**Table of distance to the site's neighbours and change in volume per atom for point defects in crystals that contain germanium**

For 20 point defects in crystals that contain germanium, the distance to the site's neighbours and change in volume per atom were calculated with MACE-MPA-0 using MACE 0.3.16, and the results are given below.

| crystal | crystal structure | defect | mean distance to neighbours (Å) | change in volume (%) |
|---|---|---|---|---|
| Ac4LiHgGe2 | R-3m | 25% Ba | 3.43 | 1.376 |
| Y2MgGe2 | P4/mbm | Ca-doped, cell of 30 atoms | 3.39 | 0.378 |
| WSiGe | Cmcm | Sn-doped, cell of 36 atoms | 2.77 | 1.761 |
| WGe2 | I4/mmm | Al-doped, cell of 27 atoms | 2.74 | −0.198 |
| Si4GeSn3 | R3m | 6.25% Al | 2.64 | 0.752 |
| MnAlGe | P4/nmm | 25% Co | 2.60 | −0.565 |
| Si5Ge | Cm | 25% Sb | 2.59 | 1.565 |
| Hf4Ni7Ge6 | Im-3m | 14.3% Pd | 2.59 | 2.470 |
| SiGeSn2 | P3m1 | 12.5% Ga | 2.59 | 0.549 |
| Si4Ge7Sn3 | Cm | 7.14% As | 2.58 | 0.269 |
| Ti2Pt2SiGe | P-4m2 | P-doped, cell of 24 atoms | 2.57 | −0.690 |
| Ge | diamond | 6.25% As | 2.53 | 0.207 |
| Fe2SiGe | P-6m2 | Ga-doped, cell of 36 atoms | 2.45 | 0.872 |
| ZrGeO4 | F222 | 12.5% P, +1.5% biaxial strain in the (110) plane | 2.45 | 7.241 |
| TiSiGeSnO8 | Imm2 | P-doped, cell of 36 atoms | 2.27 | 5.069 |
| Ge3C | C2/m | 8.33% Sb | 2.25 | 4.039 |
| Si7Ge | P-4m2 | Co-doped, cell of 32 atoms | 2.23 | −1.014 |
| Ge7C | P-43m | N-doped, cell of 32 atoms | 2.12 | 0.746 |
| GeO2 | Cmmm | 12.5% B, +0.75% biaxial strain in the (110) plane | 2.02 | 0.110 |
| Ge3N4 | Fd-3m | C-doped, cell of 28 atoms | 1.96 | 0.795 |

At 3.43 Å, the distance to the site's neighbours of Ac4LiHgGe2 with 25% Ba is the largest in the table. The smallest is that of C-doped Ge3N4, at 1.96 Å. The distance to the site's neighbours and the change in volume per atom show no clear relation in this table. The mean distance to the site's neighbours is 2.25 Å for the 3 crystals that contain oxygen and 2.59 Å for the others.